**Cadmium-doped crystals compared by distance to the site's neighbours and substitution energy**

For 10 cadmium-doped crystals the table gives distance to the site's neighbours and substitution energy. The numbers were calculated with PBEsol, run in VASP 6.6.1.

```
crystal     crystal structure                      defect  mean distance to neighbours (Å)  substitution energy (eV)
ScIn3O6                    R3  Cd-doped, cell of 40 atoms                           2.2728                     7.891
InAlN2                   P3m1  Cd-doped, cell of 32 atoms                           2.2112                     4.700
AlGa2In3N6               P3m1  Cd-doped, cell of 36 atoms                           2.1764                     2.161
CuI                  wurtzite  Cd-doped, cell of 36 atoms                           2.9598                     0.940
MnCuSb                  I-4m2  Cd-doped, cell of 24 atoms                           2.6051                     0.816
AlGa2Sb2As               P3m1  Cd-doped, cell of 24 atoms                           2.6967                     0.801
Ga3In2As5                 R3m  Cd-doped, cell of 30 atoms                           2.5760                     0.679
GaIn2Sb3                 P3m1  Cd-doped, cell of 24 atoms                           2.7546                     0.379
InPd                     R-3m  Cd-doped, cell of 32 atoms                           2.9386                     0.075
Li                        hcp  Cd-doped, cell of 48 atoms                           2.9573                    −0.703
```

Looking at distance to the site's neighbours, the range runs from 2.1764 Å for Cd-doped AlGa2In3N6 up to 2.9598 Å for Cd-doped CuI. Crystals with a larger distance to the site's neighbours tend to have a lower substitution energy, though not in every case. Cd-doped CuI breaks this: its distance to the site's neighbours is larger than that of Cd-doped Ga3In2As5, 2.9598 Å against 2.5760 Å, yet its substitution energy is higher, 0.940 eV against 0.679 eV. The same thing happens with Cd-doped ScIn3O6 and Cd-doped AlGa2In3N6. Cd-doped ScIn3O6 has the larger distance to the site's neighbours of the two, 2.2728 Å compared with 2.1764 Å, and still its substitution energy of 7.891 eV is higher than that of Cd-doped AlGa2In3N6, which is 2.161 eV. Averaged over the 3 crystals that contain aluminium, the distance to the site's neighbours is 2.3614 Å, against 2.7235 Å for the rest. All defects here are neutral. Their energies are for atoms exchanged with the pure elements.